All 9 films that contain aluminium in the table were run with LDA in GPAW 26.7.0, and the columns give band gap and electron affinity. Structures came from an earlier relaxation with HSE06.

```json
[
  {"crystal": "AlBPN(11-20)", "crystal structure": "P3m1", "film": "9.5 Å", "band gap (eV)": 1.575, "electron affinity (eV)": 3.63},
  {"crystal": "SrAlGaSe4(101)", "crystal structure": "P4/nbm", "film": "12.0 Å", "band gap (eV)": 1.807, "electron affinity (eV)": 4.16},
  {"crystal": "AlGa2As2P(010)", "crystal structure": "Imm2", "film": "11.9 Å", "band gap (eV)": 0.894, "electron affinity (eV)": 4.45},
  {"crystal": "CaAl2O4(010)", "crystal structure": "P2_1/m", "film": "9.4 Å", "band gap (eV)": 4.032, "electron affinity (eV)": 1.67},
  {"crystal": "AlWO4(110)", "crystal structure": "C2/m", "film": "14.5 Å", "band gap (eV)": 0.722, "electron affinity (eV)": 4.97},
  {"crystal": "ZnAlSbTe(11-20)", "crystal structure": "R3m", "film": "8.7 Å", "band gap (eV)": 1.331, "electron affinity (eV)": 3.86},
  {"crystal": "InAlN2(010)", "crystal structure": "Pna2_1", "film": "10.0 Å", "band gap (eV)": 1.321, "electron affinity (eV)": 4.53},
  {"crystal": "ZnAlPS(11-20)", "crystal structure": "R3m", "film": "17.2 Å", "band gap (eV)": 1.852, "electron affinity (eV)": 4.10},
  {"crystal": "AlSiP3(001)", "crystal structure": "Pnma", "film": "6.1 Å", "band gap (eV)": 1.122, "electron affinity (eV)": 4.22}
]
```

Mostly, the crystals with a larger electron affinity show a smaller band gap. Compare SrAlGaSe4(101) with ZnAlSbTe(11-20): SrAlGaSe4(101) has the larger electron affinity, 4.16 eV against 3.86 eV, while its band gap of 1.807 eV is larger than the 1.331 eV of ZnAlSbTe(11-20). For AlWO4(110) the band gap is 0.722 eV, the smallest in the set, whereas CaAl2O4(010) reaches 4.032 eV, the largest.